A table of defect formation energy and maximum shift of a host atom for lanthanum interstitials

This table gives calculated defect formation energy and maximum shift of a host atom for 6 lanthanum interstitials. The calculations used PBEsol and were run in VASP.

```
crystal,crystal structure,defect,defect formation energy (eV),max. shift of a host atom (Å)
NaLaNi4Si2,P-6m2,"La interstitial, cell of 33 atoms",-1.956,3.9
BaLaMg4,F-43m,"La interstitial, cell of 25 atoms",1.600,1.3
LaYNb2O8,C2,"La interstitial, cell of 25 atoms",3.352,0.4
LaCeCl6,P-6,"La interstitial, cell of 25 atoms",0.355,0.4
LaYO3,P3m1,"La interstitial, cell of 31 atoms",5.718,0.3
La2O3,P-3m1,"La interstitial, cell of 31 atoms",4.779,0.3
```

Crystals with a higher defect formation energy tend to have a smaller maximum shift of a host atom. The La interstitial in BaLaMg4 and the La interstitial in LaCeCl6 go against this. The La interstitial in BaLaMg4 has the higher defect formation energy (1.600 eV against 0.355 eV), yet its maximum shift of a host atom is larger (1.3 Å against 0.4 Å). The 3 crystals that contain oxygen have a mean maximum shift of a host atom of 0.3 Å, the rest one of 1.9 Å.

Defect energies refer to neutral defects, with atoms exchanged with the pure elements.